Defect formation energy and maximum atomic spin moment calculated for point defects in crystals that contain ruthenium

Unnamed-code calculations at the PBEsol level were carried out for 13 point defects in crystals that contain ruthenium, and the resulting defect formation energy and maximum atomic spin moment are tabulated below.

| crystal | crystal structure | defect | defect formation energy (eV) | max. spin moment of an atom (μB) |
|---|---|---|---|---|
| Co3Ru2Si5 | P4/mmm | Si vacancy (site 1 of 3), cell of 39 atoms | 0.9 | 0.084 |
| Co7RuSi8 | R3 | Si vacancy (site 4 of 4), cell of 31 atoms | 3.1 | 0.295 |
| Ba2TiRuO6 | P4/mmm | O vacancy (next to 2 Ru), cell of 29 atoms | 3.8 | 0.305 |
| Co3RuSi4 | R3 | Co-on-Ru antisite, cell of 32 atoms | -0.2 | 0.305 |
| RuP4 | P-1 | Ru-on-P antisite (site 1 of 6), cell of 30 atoms | 5.2 | 0.379 |
| Al6Co3NiRu2 | Pmmm | Ni-on-Al antisite (next to 6 Al, 4 Co, 2 Ni and 2 Ru), cell of 24 atoms | 1.8 | 0.379 |
| Sr2NbRuO6 | I4/m | O vacancy (4-fold site), cell of 29 atoms | 4.8 | 0.767 |
| CaRuPb2O6 | R-3 | Ca-on-Pb antisite, cell of 30 atoms | -3.8 | 1.212 |
| SrRuTeO6 | P312 | O vacancy, cell of 26 atoms | 2.8 | 1.218 |
| Sr2LaRuO6 | R-3 | La-on-Sr antisite, cell of 30 atoms | -1.7 | 1.399 |
| RuBi6O12 | R-3 | O vacancy (next to 2 Bi), cell of 37 atoms | 1.6 | 1.498 |
| Ba2RuPbO6 | I4/m | O vacancy (6-fold site), cell of 29 atoms | 2.0 | 1.525 |
| CoRu2Sn | Heusler | Ru-on-Sn antisite, cell of 32 atoms | 1.2 | 1.613 |

Within this set of crystals, the maximum atomic spin moment shows no evident dependence on the defect formation energy. Among the crystals listed, the Ru-on-Sn antisite in CoRu2Sn has the largest maximum atomic spin moment, at 1.613 μB, and the Si vacancy in Co3Ru2Si5 the smallest, at 0.084 μB.